The formation energy, minimum optical phonon frequency, maximum zone-centre phonon frequency without LO shift and mean nearest-neighbour distance shown here for 10 crystals that contain barium were obtained by calculation, with r2SCAN as the method and VASP as the program.

```json
[
  {"crystal": "Ba2ZrTiO6 (Fm-3m)", "formation energy (eV/atom)": -3.5553, "min. optical phonon at Γ (cm⁻¹)": 120.4, "max. phonon at Γ, no LO shift (cm⁻¹)": 783, "mean nearest-neighbour distance (Å)": 2.183},
  {"crystal": "BaHf2PbO6 (Pmm2)", "formation energy (eV/atom)": -3.2851, "min. optical phonon at Γ (cm⁻¹)": 36.9, "max. phonon at Γ, no LO shift (cm⁻¹)": 744, "mean nearest-neighbour distance (Å)": 2.188},
  {"crystal": "Ba2BiPO6 (Fm-3m)", "formation energy (eV/atom)": -2.3514, "min. optical phonon at Γ (cm⁻¹)": 108.8, "max. phonon at Γ, no LO shift (cm⁻¹)": 740, "mean nearest-neighbour distance (Å)": 2.036},
  {"crystal": "BaPbO3 (Imma)", "formation energy (eV/atom)": -1.9555, "min. optical phonon at Γ (cm⁻¹)": 64.5, "max. phonon at Γ, no LO shift (cm⁻¹)": 614, "mean nearest-neighbour distance (Å)": 2.278},
  {"crystal": "BaTiO3 (Amm2)", "formation energy (eV/atom)": -3.4030, "min. optical phonon at Γ (cm⁻¹)": -74.2, "max. phonon at Γ, no LO shift (cm⁻¹)": 530, "mean nearest-neighbour distance (Å)": 2.077},
  {"crystal": "BaBe2As2 (I4/mmm)", "formation energy (eV/atom)": -0.7831, "min. optical phonon at Γ (cm⁻¹)": 82.2, "max. phonon at Γ, no LO shift (cm⁻¹)": 519, "mean nearest-neighbour distance (Å)": 2.549},
  {"crystal": "BaPd2P2 (P4/mmm)", "formation energy (eV/atom)": -0.9042, "min. optical phonon at Γ (cm⁻¹)": 83.6, "max. phonon at Γ, no LO shift (cm⁻¹)": 344, "mean nearest-neighbour distance (Å)": 2.617},
  {"crystal": "BaAsF (Cmcm)", "formation energy (eV/atom)": -2.6144, "min. optical phonon at Γ (cm⁻¹)": 79.8, "max. phonon at Γ, no LO shift (cm⁻¹)": 244, "mean nearest-neighbour distance (Å)": 2.598},
  {"crystal": "BaCdSbF (P4/nmm)", "formation energy (eV/atom)": -2.0351, "min. optical phonon at Γ (cm⁻¹)": 49.5, "max. phonon at Γ, no LO shift (cm⁻¹)": 230, "mean nearest-neighbour distance (Å)": 2.811},
  {"crystal": "BaPd2Sb2 (P4/mmm)", "formation energy (eV/atom)": -0.7780, "min. optical phonon at Γ (cm⁻¹)": 46.7, "max. phonon at Γ, no LO shift (cm⁻¹)": 184, "mean nearest-neighbour distance (Å)": 2.897}
]
```

Of all the crystals listed, BaPd2Sb2 has the highest formation energy (−0.7780 eV/atom) and Ba2ZrTiO6 the lowest (−3.5553 eV/atom). As a rule, though not a strict one, the crystals with a larger mean nearest-neighbour distance are also those with a higher formation energy. The tendency does not always hold. For BaCdSbF the mean nearest-neighbour distance is 2.811 Å, for BaBe2As2 it is 2.549 Å. The formation energy of BaCdSbF is −2.0351 eV/atom, which is lower than the −0.7831 eV/atom of BaBe2As2. Averaged over the 5 crystals that contain oxygen, the formation energy comes to −2.9101 eV/atom. For the remaining crystals the mean is −1.4230 eV/atom. With mean nearest-neighbour distances of 2.617 Å and 2.598 Å, BaPd2P2 and BaAsF are nearly level, whereas their formation energies of −0.9042 eV/atom and −2.6144 eV/atom are not. In this table, a negative phonon frequency should be read as an imaginary frequency, and an imaginary frequency tells us that the structure is not stable in this form.